UPET calculations at the PET-OMat-S level provide the surface energy and mean nearest-neighbour distance listed here for 13 films that contain silver.

<table>
<tr><th>crystal</th><th>crystal structure</th><th>film</th><th>surface energy (J/m²)</th><th>mean nearest-neighbour distance (Å)</th></tr>
<tr><td>Ag2Au(0001)</td><td>CdI2 type</td><td>7.2 Å</td><td>0.8</td><td>2.94</td></tr>
<tr><td>Ag2BrCl(11-20)</td><td>R-3m</td><td>6.1 Å</td><td>0.3</td><td>2.77</td></tr>
<tr><td>AgGaS2(110)</td><td>I-42d</td><td>8.2 Å</td><td>0.3</td><td>2.32</td></tr>
<tr><td>AlAgTeSe(010)</td><td>Cc</td><td>13.2 Å</td><td>0.2</td><td>2.53</td></tr>
<tr><td>CuAgSn(001)</td><td>I4/mmm</td><td>12.6 Å</td><td>0.5</td><td>2.74</td></tr>
<tr><td>Ag3Pd(111)</td><td>Cu3Au type</td><td>4.7 Å</td><td>0.9</td><td>2.80</td></tr>
<tr><td>TiAgGe(10-10)</td><td>P-62m</td><td>11.7 Å</td><td>1.3</td><td>2.62</td></tr>
<tr><td>SrAg2(110)</td><td>Imma</td><td>4.1 Å</td><td>0.6</td><td>2.92</td></tr>
<tr><td>AlAg(10-10)</td><td>P-3m1</td><td>7.7 Å</td><td>0.7</td><td>2.69</td></tr>
<tr><td>NaYInAg(110)</td><td>P4mm</td><td>10.3 Å</td><td>0.6</td><td>3.06</td></tr>
<tr><td>Y2CoAgBi2(11-20)</td><td>R3m</td><td>9.3 Å</td><td>0.8</td><td>2.74</td></tr>
<tr><td>AgPb(110)</td><td>CsCl type</td><td>15.5 Å</td><td>0.3</td><td>3.09</td></tr>
<tr><td>In3Ag5(11-20)</td><td>P-3m1</td><td>6.2 Å</td><td>0.5</td><td>2.91</td></tr>
</table>

Mean nearest-neighbour distance ranges from 2.32 Å for AgGaS2(110) to 3.09 Å for AgPb(110). Across the table, knowing the surface energy of a crystal says little about its mean nearest-neighbour distance.